Computed longitudinal speed of sound and maximum zone-centre phonon frequency without LO shift for a set of crystals that contain aluminium

We calculate the longitudinal speed of sound and maximum zone-centre phonon frequency without LO shift of 16 crystals that contain aluminium with MACE-MPA-0, using MACE 0.3.16, and collect the results in the table below.

```json
[
  {"crystal": "LuAl5", "structure": "P6/mmm", "longitudinal speed of sound (km/s)": 5.0, "max. phonon at Γ, no LO shift (cm⁻¹)": 380.88},
  {"crystal": "Al6As3P2N", "structure": "P3m1", "longitudinal speed of sound (km/s)": 6.2, "max. phonon at Γ, no LO shift (cm⁻¹)": 693.32},
  {"crystal": "AlAgPt2W12", "structure": "P2/m", "longitudinal speed of sound (km/s)": 4.8, "max. phonon at Γ, no LO shift (cm⁻¹)": 303.58},
  {"crystal": "AlSbP2", "structure": "Cm", "longitudinal speed of sound (km/s)": 4.2, "max. phonon at Γ, no LO shift (cm⁻¹)": 380.11},
  {"crystal": "Al2CuRu", "structure": "P4/mmm", "longitudinal speed of sound (km/s)": 6.4, "max. phonon at Γ, no LO shift (cm⁻¹)": 357.24},
  {"crystal": "TiAl2Co", "structure": "R3m", "longitudinal speed of sound (km/s)": 5.4, "max. phonon at Γ, no LO shift (cm⁻¹)": 266.93},
  {"crystal": "AlGaBi2", "structure": "Pmc2_1", "longitudinal speed of sound (km/s)": 3.2, "max. phonon at Γ, no LO shift (cm⁻¹)": 247.89},
  {"crystal": "AlGa2As2N", "structure": "P3m1", "longitudinal speed of sound (km/s)": 5.1, "max. phonon at Γ, no LO shift (cm⁻¹)": 551.72},
  {"crystal": "MgAl4CuO8", "structure": "F-43m", "longitudinal speed of sound (km/s)": 8.7, "max. phonon at Γ, no LO shift (cm⁻¹)": 725.04},
  {"crystal": "La4AlCuO8", "structure": "C2/m", "longitudinal speed of sound (km/s)": 5.3, "max. phonon at Γ, no LO shift (cm⁻¹)": 640.60},
  {"crystal": "AlW2", "structure": "Fmmm", "longitudinal speed of sound (km/s)": 4.9, "max. phonon at Γ, no LO shift (cm⁻¹)": 280.70},
  {"crystal": "Al9CuAgIr", "structure": "P4mm", "longitudinal speed of sound (km/s)": 4.8, "max. phonon at Γ, no LO shift (cm⁻¹)": 316.66},
  {"crystal": "Sc2AlGaO6", "structure": "R3", "longitudinal speed of sound (km/s)": 8.2, "max. phonon at Γ, no LO shift (cm⁻¹)": 654.86},
  {"crystal": "Sc2AlGa3N6", "structure": "Cm", "longitudinal speed of sound (km/s)": 7.3, "max. phonon at Γ, no LO shift (cm⁻¹)": 624.25},
  {"crystal": "LuNb2AlO8", "structure": "Cm", "longitudinal speed of sound (km/s)": 6.5, "max. phonon at Γ, no LO shift (cm⁻¹)": 871.37},
  {"crystal": "Al3NiIrRu", "structure": "P4mm", "longitudinal speed of sound (km/s)": 6.1, "max. phonon at Γ, no LO shift (cm⁻¹)": 360.06}
]
```

In general, a higher longitudinal speed of sound goes with a higher maximum zone-centre phonon frequency without LO shift in this table. TiAl2Co and AlSbP2 go against the tendency. The longitudinal speed of sound of TiAl2Co is higher (5.4 km/s, compared with 4.2 km/s), and still its maximum zone-centre phonon frequency without LO shift is lower: 266.93 cm⁻¹ compared with 380.11 cm⁻¹. Another exception appears for Al2CuRu and AlGa2As2N. The longitudinal speed of sound of Al2CuRu is higher than that of AlGa2As2N, at 6.4 km/s versus 5.1 km/s, but Al2CuRu has a lower maximum zone-centre phonon frequency without LO shift: 357.24 cm⁻¹ compared with 551.72 cm⁻¹. The maximum zone-centre phonon frequency without LO shift is highest for LuNb2AlO8, at 871.37 cm⁻¹, and lowest for AlGaBi2, at 247.89 cm⁻¹. With longitudinal speeds of sound of 5.4 km/s and 5.3 km/s, TiAl2Co and La4AlCuO8 are close in longitudinal speed of sound, yet their maximum zone-centre phonon frequencies without LO shift (266.93 cm⁻¹ against 640.60 cm⁻¹) are clearly apart. Averaged over the 4 crystals that contain oxygen, the maximum zone-centre phonon frequency without LO shift comes to 722.97 cm⁻¹. The other crystals give a mean of 396.94 cm⁻¹.